The data cover 10 films with (11-20) faces. Their minimum direct gap and ionisation energy were computed in Quantum ESPRESSO at the PBE level.

| crystal | crystal structure | film | minimum direct gap (eV) | ionisation energy (eV) |
|---|---|---|---|---|
| ZnCdO2(11-20) | R3m | 5.1 Å | 1.087 | 5.7 |
| CaBe2CS(11-20) | P3m1 | 5.1 Å | 1.369 | 3.3 |
| InAlSb2(11-20) | R3m | 4.5 Å | 1.370 | 5.0 |
| GaAlSb2(11-20) | R3m | 4.4 Å | 1.375 | 5.0 |
| Cd5Se2S3(11-20) | R3m | 4.3 Å | 1.987 | 5.9 |
| Cs2HF(11-20) | R-3m | 6.6 Å | 2.287 | 3.1 |
| Y2SeO2(11-20) | P-3m1 | 3.8 Å | 2.357 | 4.9 |
| AlBN2(11-20) | R3m | 5.7 Å | 2.519 | 5.2 |
| CdZnS2(11-20) | P3m1 | 4.0 Å | 2.623 | 6.3 |
| La2LuYO6(11-20) | P3m1 | 3.8 Å | 2.779 | 4.3 |

The minimum direct gap varies without a clear pattern when the crystals are compared by ionisation energy. Among these crystals, the minimum direct gap is largest for La2LuYO6(11-20) (2.779 eV). It is smallest for ZnCdO2(11-20) (1.087 eV).